This entry collects the density and shear modulus of 12 crystals of space group Pm-3m that contain carbon. The values are results of PBEsol calculations performed with Quantum ESPRESSO. It should be understood that the mean atomic mass follows from the formula and is not a calculated result.

```
crystal  density (g/cm³)  mean atomic mass (u)  shear modulus (GPa)
MgSc3C               3.0                  34.2                   50
Y3PbC                7.1                  97.2                   64
ZnNi3C               8.2                  50.7                   68
Sc3AlC               3.2                  34.8                   88
Sc3TlC               6.4                  70.3                   88
Mn3InC               8.4                  58.3                  118
Zr4C3N               6.9                  51.9                  184
Zr3NbC4              7.0                  51.8                  187
Zr3TaC4              8.5                  62.8                  191
Ti3TaC4              7.6                  46.6                  205
Hf3TaC4             13.4                  95.6                  209
HfNb3C4              9.3                  63.2                  213
```

In general, a higher shear modulus is accompanied by a higher density, though the relation is not strict. Compare Zr4C3N and ZnNi3C: the shear modulus is higher for Zr4C3N (184 GPa against 68 GPa), whereas the density of Zr4C3N is lower (6.9 g/cm³ against 8.2 g/cm³). This does not follow the tendency. An additional case of this kind is given by Sc3AlC and Y3PbC, for which the higher shear modulus belongs to Sc3AlC (88 GPa, compared with 64 GPa for Y3PbC), whereas the density of Sc3AlC is lower (3.2 g/cm³, compared with 7.1 g/cm³). Although the shear modulus of Ti3TaC4 (205 GPa) is close to that of Hf3TaC4 (209 GPa), their densities differ markedly: 7.6 g/cm³ against 13.4 g/cm³. The highest shear modulus in the table belongs to HfNb3C4 (213 GPa). The lowest is that of MgSc3C (50 GPa). Down one group of the periodic table, with all other elements unchanged, the shear modulus does not change in a single direction: Ti3TaC4 205 GPa, Zr3TaC4 191 GPa, Hf3TaC4 209 GPa.